**Values of outward shift of the neighbours and density of states near the Fermi level in a set of point defects in crystals that contain cobalt**

Below are LDA values of outward shift of the neighbours and density of states near the Fermi level for 14 point defects in crystals that contain cobalt, all calculated with the unnamed code.

| crystal | crystal structure | defect | mean outward shift of neighbours (Å) | DOS within 0.4 eV of the Fermi level (states/eV per atom) |
|---|---|---|---|---|
| LaCo2Ge | R-3m | La vacancy, cell of 31 atoms | −0.226 | 1.05 |
| CoNi3Si8 | P4/mmm | Co vacancy, cell of 47 atoms | −0.076 | 0.26 |
| Ti4Co7Ge6 | Im-3m | Co-on-Ti antisite, cell of 34 atoms | −0.057 | 0.70 |
| Fe3CoNi8 | P2/m | Ni vacancy (site 5 of 5), cell of 23 atoms | −0.029 | 0.91 |
| Fe3CoB2 | Fmm2 | B vacancy, +1.6% biaxial strain in the (010) plane, cell of 23 atoms | −0.013 | 0.94 |
| Co4NiSi10 | R-3m | Ni-on-Si antisite (site 1 of 5), cell of 45 atoms | −0.010 | 0.31 |
| Co3PdSi8 | Cmmm | Si vacancy (next to 4 Co and 6 Si), cell of 23 atoms | −0.008 | 0.38 |
| Co | fcc | Co vacancy, cell of 26 atoms | −0.006 | 1.24 |
| Co2P | I4/mmm | Co vacancy, +1.5% biaxial strain in the (001) plane, cell of 23 atoms | 0.028 | 0.62 |
| CoPd2RuSi8 | P2/m | Si-on-Pd antisite (site 1 of 2), cell of 24 atoms | 0.035 | 0.32 |
| MnCoNi3Pt3 | P-4m2 | Pt-on-Co antisite, cell of 32 atoms | 0.045 | 1.35 |
| Sc4Co7Ge6 | Im-3m | Sc-on-Co antisite (6-fold site), cell of 34 atoms | 0.126 | 0.69 |
| CoO | R-3m | Co vacancy, cell of 27 atoms | 0.131 | 0.86 |
| CoPdTe4 | P2/m | Pd-on-Co antisite, −1.6% biaxial strain in the (001) plane, cell of 24 atoms | 0.145 | 0.43 |

Of all entries, the Pd-on-Co antisite in CoPdTe4 has the largest outward shift of the neighbours, at 0.145 Å, and the La vacancy in LaCo2Ge the smallest outward shift of the neighbours, at −0.226 Å. The table shows no clear relation between outward shift of the neighbours and density of states near the Fermi level.